Crystals that contain cadmium and their calculated band gap, volume per atom and density

The table lists the band gap, volume per atom and density of 16 crystals that contain cadmium, as calculated with optB88-vdW in SIESTA. Unlike the other values, the mean atomic mass follows from the chemical formula.

```
crystal       structure  mean atomic mass (u)  band gap (eV)  volume per atom (Å³)  density (g/cm³)
CdCu          CsCl type                 87.98            0.0                16.204              9.0
CdCl2         CdI2 type                 61.10            3.4                25.207              4.0
Zn2CdSb2P4        P-42m                 67.84            0.0                25.662              4.4
La2MgCdAg4       P4/mmm                105.75            0.0                23.381              7.5
ZnCdSe2           P-4m2                 83.93            0.7                26.918              5.2
Zn2CdHgS4          P3m1                 71.50            0.6                23.412              5.1
MgCdTe2           I-42d                 97.98            1.5                35.238              4.6
ZnCdO2           P4/mmm                 52.45            0.0                11.840              7.4
Cd3Sb2P4          P-43m                 78.29            0.0                27.595              4.7
CdO         zinc blende                 64.20            0.0                16.817              6.3
CdO            P4_2/mnm                 64.20            0.0                17.479              6.1
CdS         zinc blende                 72.23            1.1                26.062              4.6
ZnCdSeS             R3m                 72.21            0.6                24.888              4.8
ZrCd2          P6_3/mmc                105.35            0.0                21.004              8.3
TaVCdO6              Cm                 48.92            2.0                12.715              6.4
Cd2SnO4            Pbam                 58.22            0.2                13.315              7.3
```

Of all entries, the density is highest for CdCu (9.0 g/cm³) and lowest for CdCl2 (4.0 g/cm³). The density is mostly lower where the volume per atom is larger. An exception is formed by Cd3Sb2P4 and CdCl2: the volume per atom of Cd3Sb2P4 (27.595 Å³) is larger than that of CdCl2 (25.207 Å³), yet its density (4.7 g/cm³) is higher than that of CdCl2 (4.0 g/cm³). Although more room is taken up per atom in Cd3Sb2P4 than in CdCl2, the density of Cd3Sb2P4 is higher. The atoms of Cd3Sb2P4 are heavier on average, with a mean atomic mass of 78.29 u compared with 61.10 u, and density is the mean atomic mass divided by the volume per atom. For ZrCd2 relative to TaVCdO6, too, the tendency is not observed. With 21.004 Å³ against 12.715 Å³, the volume per atom of ZrCd2 is larger, whereas its density of 8.3 g/cm³ is higher than the value of 6.4 g/cm³ found for TaVCdO6. The higher density of ZrCd2 compared with TaVCdO6, despite the larger volume per atom of ZrCd2, results from the greater mean atomic mass of ZrCd2, 105.35 u against 48.92 u. Density being the mean atomic mass over the volume per atom, this difference in mass accounts for the result. The mean density amounts to 4.8 g/cm³ among the 3 crystals that contain sulfur and to 6.2 g/cm³ among the rest.